**Point defects in crystals that contain iron: density of states near the Fermi level and maximum atomic spin moment**

This table collects 11 point defects in crystals that contain iron together with their density of states near the Fermi level and maximum atomic spin moment. The values come from calculations with r2SCAN+rVV10, run in VASP. The crystal structures themselves come from an earlier relaxation with PBEsol, a separate method.

```json
[
  {"crystal": "FeGe", "crystal structure": "P6/mmm", "defect": "16.7% Si", "DOS within 0.4 eV of the Fermi level (states/eV per atom)": 0.572, "max. spin moment of an atom (μB)": 2.101},
  {"crystal": "Fe2PdPt", "crystal structure": "Cmmm", "defect": "25% Au", "DOS within 0.4 eV of the Fermi level (states/eV per atom)": 0.563, "max. spin moment of an atom (μB)": 3.171},
  {"crystal": "Fe2P", "crystal structure": "P-62m", "defect": "P vacancy (site 2 of 2), cell of 26 atoms", "DOS within 0.4 eV of the Fermi level (states/eV per atom)": 0.656, "max. spin moment of an atom (μB)": 2.559},
  {"crystal": "Zr2Fe", "crystal structure": "I4/mcm", "defect": "Fe-on-Zr antisite, cell of 24 atoms", "DOS within 0.4 eV of the Fermi level (states/eV per atom)": 1.004, "max. spin moment of an atom (μB)": 2.832},
  {"crystal": "Fe", "crystal structure": "bcc", "defect": "H interstitial, cell of 33 atoms", "DOS within 0.4 eV of the Fermi level (states/eV per atom)": 0.660, "max. spin moment of an atom (μB)": 2.608},
  {"crystal": "FeRu2Sn", "crystal structure": "Heusler", "defect": "Sn-on-Ru antisite, cell of 32 atoms", "DOS within 0.4 eV of the Fermi level (states/eV per atom)": 0.322, "max. spin moment of an atom (μB)": 3.322},
  {"crystal": "FeNi", "crystal structure": "R-3m", "defect": "O interstitial, cell of 33 atoms", "DOS within 0.4 eV of the Fermi level (states/eV per atom)": 0.794, "max. spin moment of an atom (μB)": 2.816},
  {"crystal": "AlFe3Co2", "crystal structure": "P4/mmm", "defect": "C interstitial, cell of 25 atoms", "DOS within 0.4 eV of the Fermi level (states/eV per atom)": 0.571, "max. spin moment of an atom (μB)": 2.901},
  {"crystal": "NaFeAs", "crystal structure": "P4/nmm", "defect": "Na-on-As antisite, cell of 24 atoms", "DOS within 0.4 eV of the Fermi level (states/eV per atom)": 0.571, "max. spin moment of an atom (μB)": 2.855},
  {"crystal": "Ba2NbFeO6", "crystal structure": "P4/mmm", "defect": "25% La", "DOS within 0.4 eV of the Fermi level (states/eV per atom)": 0.184, "max. spin moment of an atom (μB)": 3.884},
  {"crystal": "Li2MnFeO4", "crystal structure": "Pmm2", "defect": "25% Mg", "DOS within 0.4 eV of the Fermi level (states/eV per atom)": 0.359, "max. spin moment of an atom (μB)": 3.890}
]
```

The highest density of states near the Fermi level belongs to the Fe-on-Zr antisite in Zr2Fe (1.004 states/eV per atom), and the lowest to Ba2NbFeO6 with 25% La (0.184 states/eV per atom). As a general tendency, the maximum atomic spin moment is smaller where the density of states near the Fermi level is higher. The trend is not followed by the Fe-on-Zr antisite in Zr2Fe and FeGe with 16.7% Si. The density of states near the Fermi level of the Fe-on-Zr antisite in Zr2Fe is higher (1.004 states/eV per atom, against 0.572 states/eV per atom for FeGe with 16.7% Si), while the maximum atomic spin moment of the Fe-on-Zr antisite in Zr2Fe, at 2.832 μB, is larger than the 2.101 μB of FeGe with 16.7% Si. We find the same kind of exception for the O interstitial in FeNi and the P vacancy in Fe2P. With 0.794 states/eV per atom, the O interstitial in FeNi has the higher density of states near the Fermi level, while the P vacancy in Fe2P has 0.656 states/eV per atom. The maximum atomic spin moment of the O interstitial in FeNi, however, is larger: 2.816 μB against 2.559 μB for the P vacancy in Fe2P. FeGe with 16.7% Si and Fe2PdPt with 25% Au are close in density of states near the Fermi level, 0.572 states/eV per atom against 0.563 states/eV per atom, yet they differ clearly in maximum atomic spin moment, 2.101 μB against 3.171 μB.